We calculated the effective electron mass, band gap, effective hole mass and volume per atom of 9 crystals that contain magnesium with PBE+D3(BJ) as implemented in VASP, and the values are collected in the table.

| crystal | electron mass (mₑ) | band gap (eV) | hole mass (mₑ) | volume per atom (Å³) |
|---|---|---|---|---|
| MgCdCl4 (C2/m) | 0.454 | 3.90 | 1.5 | 23.562 |
| Mg2ZnCl6 (C2/m) | 0.521 | 4.65 | 1.5 | 21.778 |
| CaMgCl4 (P2/m) | 0.514 | 4.96 | 1.3 | 24.766 |
| MgCl2 (R-3m) | 0.378 | 5.59 | 1.2 | 22.047 |
| MgAl2S4 (R-3m) | 0.471 | 2.05 | 0.9 | 20.178 |
| Mg2SnPbO4 (I4mm) | 0.531 | 1.37 | 0.8 | 17.219 |
| Mg4I3Br5 (Cm) | 0.281 | 3.66 | 0.7 | 29.317 |
| MgCdSnO3 (P4mm) | 0.393 | 0.86 | 0.7 | 14.125 |
| Mg4AsI5 (I4/mmm) | 0.344 | 1.05 | 0.6 | 32.660 |

In most cases, a larger effective hole mass was accompanied by a larger band gap. Compared with MgCl2, MgCdCl4 had a larger effective hole mass (1.5 mₑ against 1.2 mₑ) but a smaller band gap (3.90 eV against 5.59 eV), contrary to the trend. A mean effective hole mass of 1.4 mₑ was found for the 4 crystals that contain chlorine, against 0.7 mₑ for the others.